### Nitrogen interstitials: density of states near the Fermi level and defect formation energy

Calculations with PBE in Quantum ESPRESSO 7.5 give the density of states near the Fermi level and defect formation energy for the 21 nitrogen interstitials in the table below.

| crystal | crystal structure | defect | DOS within 0.4 eV of the Fermi level (states/eV per atom) | defect formation energy (eV) |
|---|---|---|---|---|
| Nb | bcc | N interstitial, cell of 33 atoms | 1.18 | −2.540 |
| CuPt7 | Fm-3m | N interstitial, cell of 33 atoms | 1.07 | 2.501 |
| Ru | fcc | N interstitial, cell of 28 atoms | 1.02 | 0.571 |
| Zr2Al | I4/mcm | N interstitial, cell of 25 atoms | 0.96 | −2.784 |
| Fe2Ni | I4/mmm | N interstitial, cell of 28 atoms | 0.81 | −0.051 |
| Rh3W | P6_3/mmc | N interstitial, +1% biaxial strain in the (0001) plane, cell of 25 atoms | 0.76 | 1.614 |
| Ta5Si3 | P6_3/mcm | N interstitial, cell of 33 atoms | 0.48 | −3.272 |
| RhIrO4 | Cmmm | N interstitial, cell of 25 atoms | 0.46 | 3.721 |
| Hf2S | P6_3/mmc | N interstitial, cell of 25 atoms | 0.39 | −3.346 |
| VAl3 | I4/mmm | N interstitial, cell of 37 atoms | 0.36 | 0.374 |
| ZnAl6 | R-3m | N interstitial, cell of 29 atoms | 0.35 | −0.784 |
| TiRu | CsCl type | N interstitial, cell of 33 atoms | 0.34 | 0.059 |
| NbC | rock salt | N interstitial, cell of 33 atoms | 0.34 | 3.654 |
| TaNbC2 | R-3m | N interstitial, cell of 33 atoms | 0.31 | 3.879 |
| ZrHfCu2Si4 | P4mm | N interstitial, cell of 33 atoms | 0.30 | 0.423 |
| Ti2Ta3NbC6 | Pm | N interstitial, cell of 25 atoms | 0.30 | 3.906 |
| TaB2 | P6/mmm | N interstitial, +0.75% biaxial strain in the (0001) plane, cell of 25 atoms | 0.29 | 4.232 |
| ZrTaC2 | R-3m | N interstitial, cell of 29 atoms | 0.27 | 3.424 |
| Hf5CN4 | I4/m | N interstitial, cell of 31 atoms | 0.22 | 2.822 |
| NbN | WC type | N interstitial, cell of 37 atoms | 0.16 | 6.295 |
| TaN | WC type | N interstitial, cell of 37 atoms | 0.11 | 4.513 |

On the whole, the density of states near the Fermi level is lower where the defect formation energy is higher, although this is a tendency and not a strict rule. One exception: the N interstitial in CuPt7 has a higher defect formation energy than the N interstitial in Hf2S (2.501 eV against −3.346 eV), while its density of states near the Fermi level is higher (1.07 states/eV per atom against 0.39 states/eV per atom). Of the crystals in the table, 3 contain nitrogen. Their mean density of states near the Fermi level is 0.16 states/eV per atom, while that of the others is 0.56 states/eV per atom. The density of states near the Fermi level ranges from 0.11 states/eV per atom for the N interstitial in TaN up to 1.18 states/eV per atom for the N interstitial in Nb.